# Table of volume per atom, formation energy and density of states near the Fermi level for crystals of three elements

The volume per atom, formation energy and density of states near the Fermi level in this table rest on calculations with r2SCAN+D3(BJ) in the unnamed code and cover 10 crystals of three elements.

```
crystal           volume per atom (Å³)  formation energy (eV/atom)  DOS within 0.2 eV of the Fermi level (states/eV per atom)
PtSnTe4 (P3m1)                  28.564                       -0.28                                                      0.323
Ga2CdPb2 (Cmmm)                 25.250                        0.20                                                      0.454
Zr4AgAu (P4/mmm)                20.860                       -0.28                                                      0.488
In4CuAg (I422)                  20.475                       -0.01                                                      0.359
Zr2SiGe (Pmn2_1)                17.939                       -0.97                                                      0.225
InCuAg2 (P-6m2)                 17.069                        0.14                                                      0.246
CaGaN (P4/nmm)                  15.587                       -0.92                                                      0.138
Ti3VSi4 (Pmmm)                  13.673                       -0.52                                                      0.576
Sr2Cu3O5 (Cmmm)                 12.945                       -1.70                                                      0.308
CdSiN2 (P-6m2)                  12.585                        0.63                                                      0.384
```

The table reveals no clear link between the volume per atom and the formation energy.